The numbers in this table are calculated, not measured: bulk modulus and maximum zone-centre phonon frequency without LO shift for 8 crystals that contain aluminium, from PBE+D3(BJ) runs in CP2K.

| crystal | structure | bulk modulus (GPa) | max. phonon at Γ, no LO shift (cm⁻¹) |
|---|---|---|---|
| AlBSbN | R3m | 112.8 | 802.8 |
| Al4AsP3 | R3m | 83.8 | 466.6 |
| AlP | zinc blende | 87.3 | 445.1 |
| LaAlTe3 | P3m1 | 30.8 | 357.3 |
| Al2BiAs | P3m1 | 53.7 | 354.2 |
| AlSb | zinc blende | 53.4 | 320.4 |
| AlInBiAs | Pmm2 | 48.5 | 313.3 |
| AlInBi2 | P-4m2 | 38.6 | 280.9 |

Of all crystals in the table, AlBSbN has the highest maximum zone-centre phonon frequency without LO shift (802.8 cm⁻¹) and AlInBi2 the lowest maximum zone-centre phonon frequency without LO shift (280.9 cm⁻¹). In most cases the crystal with the higher bulk modulus also has the higher maximum zone-centre phonon frequency without LO shift. AlSb and LaAlTe3 don't fit this. The bulk modulus of AlSb is higher (53.4 GPa vs. 30.8 GPa), but its maximum zone-centre phonon frequency without LO shift of 320.4 cm⁻¹ is lower than the 357.3 cm⁻¹ of LaAlTe3. Mean maximum zone-centre phonon frequency without LO shift: 316.1 cm⁻¹ for the 3 crystals that contain bismuth, 478.4 cm⁻¹ for all others.